Crystals of space group I-42d that contain sulfur and their minimum direct gaps

Calculations with GPAW 26.7.0 at the HSE06@PBE level have now been completed for 6 crystals of space group I-42d that contain sulfur, and the table gives their minimum direct gaps. The crystal structures used here had been relaxed beforehand with PBEsol. The mean atomic mass is not a calculated result but follows from the formula.

| crystal | minimum direct gap (eV) | mean atomic mass (u) |
|---|---|---|
| RbInS2 | 2.847 | 66.10 |
| CsInS2 | 2.891 | 77.96 |
| KInS2 | 2.905 | 54.51 |
| NaInS2 | 2.979 | 50.48 |
| CaLa2S4 | 3.222 | 63.73 |
| Lu2MgS4 | 3.435 | 71.78 |

Across these crystals, minimum direct gap does not follow mean atomic mass in any obvious way. With one element moving down its group, the minimum direct gap changes without a single direction: NaInS2 2.979 eV, KInS2 2.905 eV, RbInS2 2.847 eV, CsInS2 2.891 eV.